A table of Debye temperature and bulk modulus for crystals that contain scandium

We look at 9 crystals that contain scandium in this table. The columns hold the Debye temperature and bulk modulus. Every value was calculated with the unnamed plane-wave code using PBEsol.

```
crystal,structure,elastic Debye temperature (K),bulk modulus (GPa)
Sc3GaP4,Cm,195,68.8
ScAuGe,half-Heusler,278,108.8
ScAlBi2O6,P4/mmm,501,181.7
ScS,rock salt,509,110.8
ScGaN2,P3m1,518,159.9
YScV2O8,I-4,525,161.9
ScAlGaInO6,R3,610,198.6
Y3Sc2InN6,P3m1,625,183.2
Sc2AlGaO6,R3,697,204.7
```

The bulk modulus and the Debye temperature tend to rise together in this table. A crystal with a higher bulk modulus will most often have a higher Debye temperature. A few may break the pattern. Here is a case that breaks the rule. ScAlBi2O6 has a bulk modulus of 181.7 GPa, ScGaN2 one of 159.9 GPa. So the bulk modulus is higher for ScAlBi2O6. Its Debye temperature is 501 K, though, and that is lower than 518 K for ScGaN2. Which crystal has the highest bulk modulus? It is Sc2AlGaO6, at 204.7 GPa. The lowest belongs to Sc3GaP4, at 68.8 GPa. Look at one pair: ScAuGe and ScS. The bulk modulus hardly differs (108.8 GPa, 110.8 GPa). The Debye temperature differs a good deal (278 K, 509 K).